The table below lists formation energy, Poisson's ratio and transverse speed of sound for 17 crystals that contain nitrogen. All values were calculated with MACE-MPA-0 in MACE 0.3.16.

```json
[
  {"crystal": "MgTl2N2 (R-3m)", "formation energy (eV/atom)": 0.2603, "Poisson's ratio": 0.331, "transverse speed of sound (km/s)": 1.8},
  {"crystal": "TaW2N3 (Cm)", "formation energy (eV/atom)": -0.5255, "Poisson's ratio": 0.328, "transverse speed of sound (km/s)": 3.1},
  {"crystal": "TiCr2MoN4 (P2/m)", "formation energy (eV/atom)": -0.6865, "Poisson's ratio": 0.345, "transverse speed of sound (km/s)": 3.4},
  {"crystal": "Si2GePbN4O2 (P1)", "formation energy (eV/atom)": -0.8732, "Poisson's ratio": 0.269, "transverse speed of sound (km/s)": 3.0},
  {"crystal": "NbVN2 (Imm2)", "formation energy (eV/atom)": -0.9203, "Poisson's ratio": 0.331, "transverse speed of sound (km/s)": 4.2},
  {"crystal": "TaVN2 (P-6m2)", "formation energy (eV/atom)": -0.9516, "Poisson's ratio": 0.320, "transverse speed of sound (km/s)": 3.1},
  {"crystal": "ZrVMoN3 (I4mm)", "formation energy (eV/atom)": -0.9926, "Poisson's ratio": 0.359, "transverse speed of sound (km/s)": 3.4},
  {"crystal": "YSc2In2N5 (Imm2)", "formation energy (eV/atom)": -0.9946, "Poisson's ratio": 0.235, "transverse speed of sound (km/s)": 4.1},
  {"crystal": "ScAlInN3 (Cc)", "formation energy (eV/atom)": -0.9950, "Poisson's ratio": 0.317, "transverse speed of sound (km/s)": 3.4},
  {"crystal": "Zr3Si3N8 (R3)", "formation energy (eV/atom)": -1.0589, "Poisson's ratio": 0.282, "transverse speed of sound (km/s)": 3.7},
  {"crystal": "Al5GaN6 (P31m)", "formation energy (eV/atom)": -1.3058, "Poisson's ratio": 0.247, "transverse speed of sound (km/s)": 5.4},
  {"crystal": "HfTi3C2N2 (Pmmm)", "formation energy (eV/atom)": -1.3646, "Poisson's ratio": 0.212, "transverse speed of sound (km/s)": 5.2},
  {"crystal": "Sc3AlGaN5 (Cm)", "formation energy (eV/atom)": -1.3731, "Poisson's ratio": 0.256, "transverse speed of sound (km/s)": 4.9},
  {"crystal": "AlN (zinc blende)", "formation energy (eV/atom)": -1.4524, "Poisson's ratio": 0.263, "transverse speed of sound (km/s)": 6.0},
  {"crystal": "La2Sc8AlInN12 (C2/m)", "formation energy (eV/atom)": -1.4809, "Poisson's ratio": 0.251, "transverse speed of sound (km/s)": 4.4},
  {"crystal": "ZrSiN2O (Cc)", "formation energy (eV/atom)": -1.7749, "Poisson's ratio": 0.355, "transverse speed of sound (km/s)": 3.3},
  {"crystal": "YMgNO (P4/mmm)", "formation energy (eV/atom)": -2.1225, "Poisson's ratio": 0.205, "transverse speed of sound (km/s)": 4.9}
]
```

The formation energy is highest for MgTl2N2 (0.2603 eV/atom) and lowest for YMgNO (−2.1225 eV/atom). As a general tendency, the transverse speed of sound is lower in crystals whose formation energy is higher. NbVN2 and ZrSiN2O go against this trend: NbVN2 has the higher formation energy of the two (−0.9203 eV/atom against −1.7749 eV/atom), yet its transverse speed of sound is higher (4.2 km/s against 3.3 km/s). Al5GaN6 and La2Sc8AlInN12 do not follow the tendency either, since Al5GaN6 has the higher formation energy (−1.3058 eV/atom vs. −1.4809 eV/atom) while its transverse speed of sound is higher than that of La2Sc8AlInN12 (5.4 km/s vs. 4.4 km/s). The 3 crystals that contain oxygen have a mean formation energy of −1.5902 eV/atom, compared with −0.9887 eV/atom for the rest.